Crystals of space group I-4m2: band gap and effective hole mass

We ran LDA calculations in Quantum ESPRESSO 7.5 for 6 crystals of space group I-4m2. The table shows the resulting band gap and effective hole mass. The crystal structures were relaxed beforehand with another method, PBE. The mean atomic mass does not come from the calculations. You can get it from the formula alone.

```
crystal    mean atomic mass (u)  band gap (eV)  hole mass (mₑ)
HfSi2SnO8                 40.11            2.5           2.341
ZrHfGe2O8                 45.25            4.0           2.337
HfSi2GeO8                 36.27            1.2           2.083
Pb5Te2S3                 138.74            0.5           0.548
Al3As2P                   43.63            1.4           0.248
AlGa2As2P                 57.87            0.9           0.134
```

ZrHfGe2O8 has the largest band gap in the table, with 4.0 eV. Pb5Te2S3 has the smallest band gap, with 0.5 eV. As a rule, a larger band gap comes with a larger effective hole mass. There may be exceptions. The trend is not strict. For ZrHfGe2O8 the band gap is 4.0 eV, for HfSi2SnO8 it is 2.5 eV. So ZrHfGe2O8 has the larger band gap. But the effective hole mass of ZrHfGe2O8 (2.337 mₑ) is smaller than that of HfSi2SnO8 (2.341 mₑ). Split the table into two groups. The 3 crystals that contain oxygen have a mean band gap of 2.6 eV. The rest have a mean of 0.9 eV.